Below you'll find Fermi velocity and density of states near the Fermi level for 7 crystals of two elements. These are calculated values. I used FLEUR MaX-R8.1 with LDA. All crystal structures come from an earlier relaxation with r2SCAN+D3(BJ). I didn't calculate the mean atomic mass. It's taken from the formula of each crystal.

```
crystal           mean Fermi velocity (×10⁵ m/s)  mean atomic mass (u)  DOS within 0.2 eV of the Fermi level (states/eV per atom)
TiS2 (CdI2 type)                           2.881                    37                                                       0.18
CoO2 (CdI2 type)                           1.571                    30                                                       0.97
TaS2 (CdI2 type)                           5.103                    82                                                       0.53
MoN (WC type)                              6.310                    55                                                       0.54
AlSb (R-3m)                               10.462                    74                                                       0.45
Ca2P (R-3m)                                2.838                    37                                                       0.64
TaS2 (R3m)                                 2.613                    82                                                       0.78
```

Density of states near the Fermi level and Fermi velocity tend to go opposite ways. Where the density of states near the Fermi level is higher, the Fermi velocity is usually lower. Compare MoN with TiS2. MoN has a higher density of states near the Fermi level (0.54 states/eV per atom against 0.18 states/eV per atom). Its Fermi velocity, though, is higher: 6.310 ×10⁵ m/s against 2.881 ×10⁵ m/s.